Results for crystals that contain scandium: band gap, effective electron mass and effective hole mass

The table lists band gap, effective electron mass and effective hole mass for 9 crystals that contain scandium, calculated with r2SCAN in GPAW 26.7.0. The mean atomic mass is not a calculated result. It follows from the formula.

```
crystal      structure  band gap (eV)  electron mass (mₑ)  hole mass (mₑ)  mean atomic mass (u)
Y3Sc2InN6           Cm           0.90                 0.3             0.4                  46.3
Sc5InN6           P2/m           0.94                 0.3             0.5                  35.3
ScAlO3             R3c           5.22                 3.3             1.1                  24.0
Sc3AgAs2Te2      P-4m2           1.12                 1.1             1.3                  81.0
LaLuScAlO6          R3           4.43                 0.8             1.4                  48.2
Sc2AlBN4            Pm           0.70                 0.6             2.1                  23.0
Sc2AsPO8         I-4m2           4.93                 0.9             3.0                  27.0
ScInBi2O6           R3           3.36                 0.7             3.2                  67.4
ScAlCd4O7     P6_3/mmc           0.72                 0.2             4.4                  48.7
```

The band gap and the effective electron mass tend to rise together, with some exceptions. Not every pair follows this. For LaLuScAlO6 the band gap is 4.43 eV, for Sc3AgAs2Te2 it is 1.12 eV, yet the effective electron mass of LaLuScAlO6, at 0.8 mₑ, is smaller than the 1.1 mₑ of Sc3AgAs2Te2. Of the entries, 5 contain oxygen. Their band gap averages 3.73 eV, that of the others 0.92 eV. Of all entries, ScAlO3 has the largest band gap at 5.22 eV, while Sc2AlBN4 has the smallest at 0.70 eV.